Films with (10-10) faces, computed minimum direct gap, ionisation energy and electron affinity

Listed here are 8 films with (10-10) faces together with their minimum direct gap, ionisation energy and electron affinity, each calculated with WC in GPAW 26.7.0. The crystal structures were relaxed beforehand with PBEsol.

```json
[
  {"crystal": "AlAs(10-10)", "crystal structure": "wurtzite", "film": "6.9 Å", "minimum direct gap (eV)": 1.659, "ionisation energy (eV)": 5.42, "electron affinity (eV)": 3.89},
  {"crystal": "SiO2(10-10)", "crystal structure": "P3_221", "film": "11.4 Å", "minimum direct gap (eV)": 2.635, "ionisation energy (eV)": 7.41, "electron affinity (eV)": 4.77},
  {"crystal": "BP(10-10)", "crystal structure": "wurtzite", "film": "8.3 Å", "minimum direct gap (eV)": 1.824, "ionisation energy (eV)": 4.96, "electron affinity (eV)": 4.25},
  {"crystal": "InSb(10-10)", "crystal structure": "wurtzite", "film": "15.9 Å", "minimum direct gap (eV)": 0.427, "ionisation energy (eV)": 4.41, "electron affinity (eV)": 3.98},
  {"crystal": "CdTe(10-10)", "crystal structure": "wurtzite", "film": "7.9 Å", "minimum direct gap (eV)": 1.456, "ionisation energy (eV)": 5.32, "electron affinity (eV)": 3.86},
  {"crystal": "InAs(10-10)", "crystal structure": "wurtzite", "film": "14.9 Å", "minimum direct gap (eV)": 0.395, "ionisation energy (eV)": 4.85, "electron affinity (eV)": 4.45},
  {"crystal": "ScAuO2(10-10)", "crystal structure": "P6_3/mmc", "film": "8.4 Å", "minimum direct gap (eV)": 2.264, "ionisation energy (eV)": 5.14, "electron affinity (eV)": 3.21},
  {"crystal": "ZnSe(10-10)", "crystal structure": "wurtzite", "film": "6.9 Å", "minimum direct gap (eV)": 1.895, "ionisation energy (eV)": 5.72, "electron affinity (eV)": 3.83}
]
```

SiO2(10-10) shows the highest ionisation energy, 7.41 eV, whereas InSb(10-10) shows the lowest, 4.41 eV. There is a general tendency for the ionisation energy to be higher in crystals whose minimum direct gap is larger. The tendency does not hold for BP(10-10) and CdTe(10-10). Although the minimum direct gap of BP(10-10) is larger (1.824 eV, compared with 1.456 eV), its ionisation energy of 4.96 eV is lower than the 5.32 eV of CdTe(10-10).